Calculated mean nearest-neighbour distance, formation energy, density and density of states near the Fermi level of crystals of space group Cmmm

The following table covers 15 crystals of space group Cmmm. Their mean nearest-neighbour distance, formation energy, density and density of states near the Fermi level are not measured values but results of PBEsol calculations that I carried out with VASP.

```
crystal     mean nearest-neighbour distance (Å)  formation energy (eV/atom)  density (g/cm³)  DOS within 0.2 eV of the Fermi level (states/eV per atom)
Ti4Al3Ga                                   2.78                       -0.44              4.6                                                       0.86
CrFeI4                                     2.74                       -0.32              5.8                                                       0.77
Ag3Ru                                      2.73                        0.37             11.1                                                       0.76
AgW3                                       2.71                        0.32             17.2                                                       0.61
TiMo7                                      2.69                       -0.04              9.7                                                       0.70
TaAlCo                                     2.65                       -0.20             10.6                                                       0.79
NbAl2Ru3                                   2.61                       -0.62              8.9                                                       0.36
Fe4Co2NiPt                                 2.46                       -0.02             10.7                                                       1.06
NiCuCl4                                    2.30                       -0.57              3.9                                                       0.60
Hf2TiTaN4                                  2.19                       -1.74             12.5                                                       0.39
Nb2W2CN3                                   2.14                       -0.53             12.1                                                       0.51
ScTi3N4                                    2.11                       -1.98              5.2                                                       0.37
HfV3N4                                     2.07                       -1.35              8.7                                                       0.67
AlInCo4B4                                  2.00                       -0.26              7.4                                                       0.60
PtWO4                                      1.97                       -1.34             10.9                                                       0.39
```

Where one crystal has a higher density of states near the Fermi level than another, its formation energy is in most cases higher too. The tendency does not hold for Ti4Al3Ga and AgW3. The density of states near the Fermi level is 0.86 states/eV per atom for Ti4Al3Ga and 0.61 states/eV per atom for AgW3, so it is higher for Ti4Al3Ga, whereas the formation energy of Ti4Al3Ga (-0.44 eV/atom) is lower than that of AgW3 (0.32 eV/atom). Taking the 3 crystals that contain cobalt as a group, I obtain a mean density of states near the Fermi level of 0.82 states/eV per atom, against 0.58 states/eV per atom for all other entries. Fe4Co2NiPt has the highest density of states near the Fermi level in the table, at 1.06 states/eV per atom, while NbAl2Ru3 has the lowest, at 0.36 states/eV per atom.